### Crystals of space group C2, calculated band gap and effective electron mass

I calculated the band gap and effective electron mass for 6 crystals of space group C2 with r2SCAN, using the unnamed plane-wave code, and list the results below. The crystal structures were relaxed beforehand with PBEsol. The mean atomic mass needs no calculation. I derived it from the formula of each crystal.

| crystal | mean atomic mass (u) | band gap (eV) | electron mass (mₑ) |
|---|---|---|---|
| SiC3O8 | 16.01 | 7.6 | 2.3 |
| LiAsP3HO10 | 20.99 | 5.0 | 0.9 |
| Ge2CO6 | 28.14 | 4.4 | 0.5 |
| Si3Ge3N8 | 29.59 | 3.5 | 0.4 |
| Si2Ge3SnN8 | 36.06 | 2.4 | 0.3 |
| V2AlGaSe8 | 69.20 | 0.4 | 0.6 |

On the whole, the effective electron mass falls as the mean atomic mass rises, though not for every pair. The tendency does not hold for V2AlGaSe8 and Si3Ge3N8. Although V2AlGaSe8 has the higher mean atomic mass, 69.20 u compared with 29.59 u, its effective electron mass of 0.6 mₑ is larger than the 0.4 mₑ of Si3Ge3N8. The effective electron mass ranges from 0.3 mₑ for Si2Ge3SnN8 to 2.3 mₑ for SiC3O8. Among the 3 entries that contain germanium, the effective electron mass averages 0.4 mₑ. The remaining crystals average 1.3 mₑ.